Listed here are 8 films with (11-20) faces with their mean nearest-neighbour distance and surface energy. The values come from calculations with SevenNet-0, run in SevenNet 0.13.0.

| crystal | crystal structure | film | mean nearest-neighbour distance (Å) | surface energy (J/m²) |
|---|---|---|---|---|
| HfSiC2(11-20) | P3m1 | 5.0 Å | 1.89 | 2.136 |
| MoB2(11-20) | P6/mmm | 6.0 Å | 1.93 | 1.259 |
| La2LuYO6(11-20) | P3m1 | 5.6 Å | 2.20 | 1.087 |
| ScZnInO4(11-20) | R3m | 6.8 Å | 2.00 | 0.952 |
| ZnCdO2(11-20) | P3m1 | 6.7 Å | 1.99 | 0.587 |
| AlIn2Sb2As(11-20) | P3m1 | 6.6 Å | 2.64 | 0.372 |
| BaPbSeS(11-20) | R3m | 4.5 Å | 2.78 | 0.269 |
| ZnCuTe2(11-20) | P3m1 | 6.2 Å | 2.57 | 0.212 |

Of the crystals listed, HfSiC2(11-20) has the highest surface energy, 2.136 J/m², and ZnCuTe2(11-20) the lowest, 0.212 J/m². The surface energy and the mean nearest-neighbour distance mostly move in opposite directions in this table. Against the trend, La2LuYO6(11-20) combines a higher surface energy than ZnCdO2(11-20) (1.087 J/m² versus 0.587 J/m²) with a larger mean nearest-neighbour distance (2.20 Å versus 1.99 Å).